# Calculated defect formation energy and maximum shift of a host atom of point defects in crystals that contain hafnium

Listed here are defect formation energy and maximum shift of a host atom for 9 point defects in crystals that contain hafnium. They were obtained from calculations with MACE 0.3.16 at the MACE-MPA-0+D3(BJ) level.

| crystal | crystal structure | defect | defect formation energy (eV) | max. shift of a host atom (Å) |
|---|---|---|---|---|
| ZrHfSe2S2 | P3m1 | Zr vacancy, cell of 23 atoms | 6.5 | 1.150 |
| Hf3TiO8 | C222 | O vacancy (site 1 of 3), cell of 35 atoms | 5.8 | 0.193 |
| ZrHfPb2O6 | R3m | O vacancy (3-fold site), cell of 29 atoms | 5.0 | 0.623 |
| ZrHfTi2Se8 | Pm | Se vacancy (site 4 of 8), cell of 23 atoms | 2.5 | 0.462 |
| HfGeTe4 | Cmc2_1 | Te vacancy (site 2 of 4), cell of 35 atoms | 0.9 | 1.490 |
| HfSeS | P3m1 | Cu interstitial, cell of 37 atoms | 0.2 | 0.084 |
| ZrHf2Se6 | P-3m1 | Hf-on-Zr antisite, cell of 36 atoms | -0.1 | 0.023 |
| Hf2SeS3 | P3m1 | S-on-Se antisite, cell of 24 atoms | -0.5 | 0.027 |
| Hf3TiS8 | P2/m | Ti interstitial, cell of 25 atoms | -2.4 | 0.155 |

A higher defect formation energy mostly goes with a larger maximum shift of a host atom in this set. A counterexample is the O vacancy in Hf3TiO8 against the Te vacancy in HfGeTe4: its defect formation energy is higher (5.8 eV against 0.9 eV), but its maximum shift of a host atom of 0.193 Å is smaller than the 1.490 Å of the Te vacancy in HfGeTe4. In this table the maximum shift of a host atom is largest for the Te vacancy in HfGeTe4 and smallest for the Hf-on-Zr antisite in ZrHf2Se6, with values of 1.490 Å and 0.023 Å.

The defects are neutral. Their energies refer to atoms exchanged with the pure elements.